# Shear modulus and volume per atom in crystals of three elements

For 15 crystals of three elements, shear modulus and volume per atom were calculated with rVV10, using the unnamed plane-wave code. The results are collected below. The mean atomic mass needs no calculation, since it follows from each formula.

```
crystal           shear modulus (GPa)  mean atomic mass (u)  volume per atom (Å³)
ZnPbTe2 (P6_3mc)                 11.7                   132                34.287
WMo3Te8 (Imm2)                   27.1                   124                26.596
InGeTe3 (R-3)                    12.7                   114                32.901
GeSnTe (P2_1/m)                  15.5                   106                33.243
As3PTe6 (Cm)                     19.0                   102                29.387
SnTeS (P4_2mc)                    7.2                    93                31.640
ZrPt3S8 (P-3m1)                  24.1                    78                20.411
CdSnS2 (P4/mmm)                  29.0                    74                23.243
NbWS4 (P-6m2)                    30.4                    67                19.301
Sn4SeS7 (P3m1)                   20.2                    65                24.041
Ga3InS4 (P3m1)                   19.6                    57                23.485
NbRuS4 (P-6m2)                   22.2                    54                19.122
NbMo3S8 (Imm2)                   32.5                    53                18.845
Co2CCl2 (P-3m1)                  18.8                    40                13.935
GaAlP2 (P-4m2)                   49.0                    40                21.043
```

The shear modulus ranges from 7.2 GPa for SnTeS to 49.0 GPa for GaAlP2. A higher shear modulus tends to come with a smaller volume per atom. Compare WMo3Te8 and Co2CCl2. With 27.1 GPa, the shear modulus of WMo3Te8 is higher than the 18.8 GPa of Co2CCl2, yet its volume per atom, 26.596 Å³, is larger than 13.935 Å³.